The table below covers 11 lutetium-doped crystals. The density of states near the Fermi level and change in volume per atom in it were calculated with r2SCAN, using the unnamed plane-wave code.

| crystal | crystal structure | defect | DOS within 0.4 eV of the Fermi level (states/eV per atom) | change in volume (%) |
|---|---|---|---|---|
| YC2 | I4/mmm | Lu-doped, cell of 24 atoms | 0.2 | -1.10 |
| ScB2 | P6/mmm | Lu-doped, cell of 54 atoms | 0.3 | 0.61 |
| VO2 | P4_2/mnm | Lu-doped, cell of 24 atoms | 0.4 | 4.64 |
| Ag | fcc | Lu-doped, cell of 27 atoms | 0.3 | 1.79 |
| Ru | hcp | Lu-doped, cell of 36 atoms | 0.8 | 1.71 |
| Nb | bcc | Lu-doped, cell of 32 atoms | 1.4 | 1.18 |
| HfN | rock salt | Lu-doped, cell of 54 atoms | 0.3 | 0.41 |
| ThIr2 | cubic Laves | Lu-doped, cell of 24 atoms | 0.8 | -0.76 |
| ScZr3Co8 | R3m | Lu-doped, cell of 48 atoms | 1.2 | 0.42 |
| La2Mg17 | R-3m | Lu-doped, cell of 38 atoms | 0.4 | -1.14 |
| Sc2C | CdI2 type | Lu-doped, cell of 27 atoms | 0.7 | 0.84 |

The density of states near the Fermi level spans from 0.2 states/eV per atom for Lu-doped YC2 up to 1.4 states/eV per atom for Lu-doped Nb. If you try to match density of states near the Fermi level against change in volume per atom, nothing systematic comes out here.